**Distance to the site's neighbours, change in volume per atom and density of states near the Fermi level for a set of point defects in crystals that contain silver**

The table below lists the distance to the site's neighbours, change in volume per atom and density of states near the Fermi level of 9 point defects in crystals that contain silver, calculated with PBEsol in VASP 6.6.1.

```
crystal   crystal structure                                           defect  mean distance to neighbours (Å)  change in volume (%)  DOS within 0.4 eV of the Fermi level (states/eV per atom)
Ag5Pb2O6              P-31m                       Na-doped, cell of 26 atoms                           2.2716                 0.784                                                      0.108
Cu2AgSn                Pmm2                                         12.5% Zn                           2.7069                -1.723                                                      0.274
AlCu2Ag2                R3m                                           25% Si                           2.7148                -0.528                                                      0.288
Ti2Al5Ag                 P2                                          12.5% W                           2.7983                -0.548                                                      0.656
Al9CuAg2             P4/mmm                       Si-doped, cell of 48 atoms                           2.8413                -0.253                                                      0.364
CuAg5Sn2                 Pm  20% Au, +0.8% biaxial strain in the (001) plane                           2.9200                -0.108                                                      0.275
RbIn6Ag4              P-6m2                                         8.33% Hg                           2.9963                 1.101                                                      0.345
Zr2Ag                I4/mmm                                         11.1% In                           3.0619                 0.673                                                      0.842
SrGaAg2                R-3m                                         12.5% Ca                           3.4618                -1.115                                                      0.470
```

The distance to the site's neighbours ranges from 2.2716 Å for Na-doped Ag5Pb2O6 to 3.4618 Å for SrGaAg2 with 12.5% Ca. Where the density of states near the Fermi level is higher, the distance to the site's neighbours is mostly larger as well. Ti2Al5Ag with 12.5% W goes against this trend. Its density of states near the Fermi level is higher than that of RbIn6Ag4 with 8.33% Hg, 0.656 states/eV per atom against 0.345 states/eV per atom. Yet its distance to the site's neighbours is smaller, 2.7983 Å against 2.9963 Å.